## Crystals of space group Pmm2 that contain oxygen: band gaps

The following table collects the calculated band gaps of 19 crystals of space group Pmm2 that contain oxygen. The calculations were carried out in VASP at the rSCAN level. Before these calculations, the structures were relaxed with PBEsol. The column of mean atomic masses does not derive from the calculations. It follows from the composition given by the formula.

```
crystal    mean atomic mass (u)  band gap (eV)
NaLiMn2O4                    25            0.8
Zr3TiO8                      37            3.0
Ti2TaVO8                     38            0.0
Nb2O5                        38            1.8
Zr3GeO8                      40            2.6
ZrNb3O8                      41            0.0
Sr2ZrSnO6                    48            3.4
BaSrZr2O6                    50            3.8
TaGeSn2O8                    52            0.0
ZrHf2TiO8                    52            3.0
ScZr2AuO6                    52            1.9
BaZr2SnO6                    53            3.2
Hf2TaGeO8                    62            0.0
BaZr2PbO6                    62            3.9
CsGaSO                       63            0.5
ZrHf3O8                      63            5.0
ZrTiPb2O6                    65            2.7
ScHf2AuO6                    69            1.8
Ba2TaBiO6                    76            2.1
```

A relation between the mean atomic mass and the band gap is not apparent from these data. Averaged over the 11 crystals that contain zirconium, the band gap is 3.0 eV, compared with 0.9 eV for the others.